### Calculated values of mean nearest-neighbour distance, band gap, density and Young's modulus for crystals that contain lead

We calculate the mean nearest-neighbour distance, band gap, density and Young's modulus of 20 crystals that contain lead with r2SCAN in the unnamed code, and the table below gives the results.

| crystal | mean nearest-neighbour distance (Å) | band gap (eV) | density (g/cm³) | Young's modulus (GPa) |
|---|---|---|---|---|
| Cs2GePbI6 (Fm-3m) | 3.26 | 1.2 | 4.7 | 24.95 |
| CsRbPb2I6 (Pmn2_1) | 3.32 | 2.9 | 5.1 | 16.22 |
| Si2Ge4SnPb (Cm) | 2.47 | 0.0 | 5.5 | 103.95 |
| Sn3PbSeS3 (P4/mmm) | 2.95 | 0.0 | 5.9 | 79.95 |
| Cd5PbS6 (C2/m) | 2.69 | 0.8 | 6.3 | 88.60 |
| NbPbS2 (P6_3/mmc) | 2.60 | 0.0 | 6.8 | 76.11 |
| LaScPb (I4/mmm) | 3.21 | 0.0 | 7.1 | 72.61 |
| BaTi2PbO6 (Fm-3m) | 2.15 | 2.2 | 7.1 | 277.63 |
| SrSn2PbO6 (Fm-3m) | 2.20 | 2.2 | 7.7 | 244.02 |
| SiPb (NiAs type) | 2.94 | 0.0 | 7.8 | 53.02 |
| ZrTiPb2O6 (Cm) | 2.01 | 3.2 | 7.8 | 107.66 |
| PbF2 (fluorite) | 2.56 | 4.9 | 7.8 | 66.66 |
| Pb4Se3S (Pm-3m) | 3.07 | 0.5 | 7.9 | 74.40 |
| Si2GePb3C6 (P31m) | 1.99 | 0.8 | 7.9 | 240.28 |
| NbPbO3 (cubic perovskite) | 2.20 | 0.0 | 8.6 | 116.66 |
| NbGaPb2O6 (Amm2) | 2.03 | 2.6 | 8.7 | 110.47 |
| GaPb2SbO6 (P4/mmm) | 2.11 | 1.4 | 9.3 | 241.76 |
| RuPbO3 (cubic perovskite) | 2.15 | 0.0 | 9.5 | 219.96 |
| TaAlPb2O6 (Fm-3m) | 2.11 | 3.2 | 9.9 | 256.88 |
| WPb2 (P6_422) | 2.97 | 0.0 | 15.0 | 97.45 |

We see Young's modulus and mean nearest-neighbour distance move in opposite directions in most rows: a crystal with a higher Young's modulus usually has a smaller mean nearest-neighbour distance. The tendency does not hold for SrSn2PbO6 and ZrTiPb2O6. Although SrSn2PbO6 has the higher Young's modulus of the two, 244.02 GPa against 107.66 GPa, its mean nearest-neighbour distance of 2.20 Å is larger than the 2.01 Å of ZrTiPb2O6. Averaged over the 8 crystals that contain oxygen, the Young's modulus is 196.88 GPa, against 82.85 GPa for the remaining crystals. The Young's modulus ranges from 16.22 GPa for CsRbPb2I6 to 277.63 GPa for BaTi2PbO6.

The results say nothing about whether all of these crystals can be made. Some of them exist only on paper.